The table below lists the band gap, mean nearest-neighbour distance and density of 10 crystals of space group P2_1/c, calculated with r2SCAN in VASP. The mean atomic mass in the table is not a calculated result but follows directly from the chemical formula.

```
crystal	band gap (eV)	mean nearest-neighbour distance (Å)	density (g/cm³)	mean atomic mass (u)
Na3BN2	2.3	1.8899	2.203	18
YScAl2O6	3.9	1.8361	4.108	28
Na2Zn2O3	1.6	2.0493	4.193	32
MnHO2	0.2	1.3721	4.347	22
ZnNiS4	0.0	2.1723	4.348	42
Na2TaSbO6	3.6	2.0501	6.415	44
BiAsO4	3.9	1.8054	7.126	58
Ni2SiGe	0.0	2.2935	7.189	55
Pd2SiGe	0.0	2.4598	8.410	78
Pt2SiGe	0.0	2.4442	12.927	123
```

As a rule, though not in every case, the density is higher where the mean atomic mass is higher. YScAl2O6 and MnHO2 go against this tendency. YScAl2O6 has the higher mean atomic mass (28 u against 22 u), yet its density is lower (4.108 g/cm³ against 4.347 g/cm³). Density is the mean atomic mass divided by the volume per atom, so YScAl2O6 can be less dense than MnHO2 despite its heavier atoms. Each atom of YScAl2O6 occupies 11.474 Å³, compared with 8.399 Å³ for MnHO2. For the 3 entries that contain germanium, the mean density comes to 9.509 g/cm³. For all other entries it is 4.677 g/cm³. In the series Ni2SiGe 7.189 g/cm³, Pd2SiGe 8.410 g/cm³, Pt2SiGe 12.927 g/cm³, where only one element changes down a group, the density rises at every step. Pt2SiGe tops the table for density with 12.927 g/cm³, while Na3BN2 comes last with 2.203 g/cm³.